**Crystals of the WC type: formation energy, lattice parameter c and Fermi velocity**

For 7 crystals of the WC type, formation energy, lattice parameter c and Fermi velocity were computed with optB88-vdW, using VASP, and are collected below. The column for mean atomic mass is fixed by each formula and was not calculated.

```
crystal,formation energy (eV/atom),mean atomic mass (u),c (Å),mean Fermi velocity (×10⁵ m/s)
LuTe,-1.116,151.28,3.993,3.6
WP,-0.363,107.41,3.221,6.4
TaP,-0.915,105.96,3.341,4.0
MoP,-0.632,63.46,3.204,5.9
ZrTe,-0.909,109.41,3.899,2.6
TiTe,-0.638,87.73,3.656,1.9
NbP,-1.002,61.94,3.345,3.0
```

As a rule, though with exceptions, the lattice parameter c is smaller in crystals whose Fermi velocity is higher. An exception is LuTe against TiTe. Its Fermi velocity is higher (3.6 ×10⁵ m/s against 1.9 ×10⁵ m/s), yet its lattice parameter c is larger (3.993 Å against 3.656 Å).